For 12 crystals that contain gallium I calculated the band gaps with r2SCAN+D3(BJ), using GPAW, and collected the results in the table below. Before these calculations, the structures had been relaxed with a different method, PBE. Keep in mind that the mean atomic mass comes from the formula, not from the calculations.

```
crystal,structure,mean atomic mass (u),band gap (eV)
Ga2AgAu,Heusler,111.07,0.00
AlGaPN,Pc,35.42,0.00
GaIn5Sb6,P3m1,114.53,0.00
Al2Ga2BiAs3,Pm,78.39,0.00
CaGa5,F-43m,64.78,0.00
AlGaInAs3,Cm,72.72,0.73
GaN,rock salt,41.87,0.84
GaCuS2,I-42d,49.35,1.04
GaN,NiAs type,41.87,1.57
Ga3AlN4,P-43m,36.52,2.73
Ga2O3,R-3c,37.49,2.99
AlGa3O6,R3,33.21,3.69
```

As a rough rule, crystals with a higher mean atomic mass here tend to have a smaller band gap, though not in every case. GaCuS2 and AlGaPN go against the trend. The mean atomic mass is higher for GaCuS2 (49.35 u versus 35.42 u), but the band gap of GaCuS2 (1.04 eV) is larger than that of AlGaPN (0.00 eV).